# Maximum zone-centre phonon frequency without LO shift, volume per atom, formation energy and minimum optical phonon frequency for crystals that contain oxygen

We calculated the maximum zone-centre phonon frequency without LO shift, volume per atom, formation energy and minimum optical phonon frequency of 13 crystals that contain oxygen. The method was MACE-MPA-0, and the program was MACE. The results are in the table.

<table>
<tr><th>crystal</th><th>structure</th><th>max. phonon at Γ, no LO shift (cm⁻¹)</th><th>volume per atom (Å³)</th><th>formation energy (eV/atom)</th><th>min. optical phonon at Γ (cm⁻¹)</th></tr>
<tr><td>GdTiO3</td><td>cubic perovskite</td><td>614</td><td>12.02</td><td>−3.20</td><td>−95.8</td></tr>
<tr><td>HfTi2O5</td><td>Cm</td><td>594</td><td>12.19</td><td>−3.19</td><td>62.7</td></tr>
<tr><td>Ca3LaTaAl3O12</td><td>Amm2</td><td>827</td><td>11.42</td><td>−3.14</td><td>−129.5</td></tr>
<tr><td>Li2TaNbO6</td><td>C2</td><td>725</td><td>12.64</td><td>−2.71</td><td>41.1</td></tr>
<tr><td>ZrHfSn2O6</td><td>P4/mmm</td><td>745</td><td>14.46</td><td>−2.50</td><td>−175.1</td></tr>
<tr><td>Li2TaSbO6</td><td>R3</td><td>805</td><td>10.84</td><td>−2.34</td><td>152.5</td></tr>
<tr><td>TiTaSn2O6</td><td>P4/mmm</td><td>546</td><td>13.15</td><td>−2.26</td><td>−147.5</td></tr>
<tr><td>LuYH6O6</td><td>P-6</td><td>3684</td><td>8.55</td><td>−2.11</td><td>32.2</td></tr>
<tr><td>MgSb2O6</td><td>P-42_1m</td><td>765</td><td>12.01</td><td>−1.80</td><td>104.7</td></tr>
<tr><td>Mg2ZnHgO4</td><td>P4/mmm</td><td>524</td><td>11.52</td><td>−1.66</td><td>−41.3</td></tr>
<tr><td>SrSnBi2O6</td><td>R32</td><td>562</td><td>17.51</td><td>−1.65</td><td>−121.0</td></tr>
<tr><td>CsBiO2</td><td>C2/c</td><td>515</td><td>26.31</td><td>−1.48</td><td>45.4</td></tr>
<tr><td>AlTlCO</td><td>P6_3mc</td><td>578</td><td>13.79</td><td>−0.24</td><td>35.0</td></tr>
</table>

A higher maximum zone-centre phonon frequency without LO shift generally went with a smaller volume per atom. This was a tendency, not a strict rule. The tendency failed for ZrHfSn2O6 and Mg2ZnHgO4. ZrHfSn2O6 had a higher maximum zone-centre phonon frequency without LO shift (745 cm⁻¹ against 524 cm⁻¹). But its volume per atom of 14.46 Å³ was larger than the 11.52 Å³ of Mg2ZnHgO4.

CsBiO2 had the largest volume per atom in the table, 26.31 Å³. LuYH6O6 had the smallest, 8.55 Å³. The maximum zone-centre phonon frequency without LO shift was almost equal for Mg2ZnHgO4 (524 cm⁻¹) and CsBiO2 (515 cm⁻¹). The volume per atom was not: 11.52 Å³ and 26.31 Å³. Negative values in the phonon table were imaginary frequencies. They showed that the structure was not stable in this form.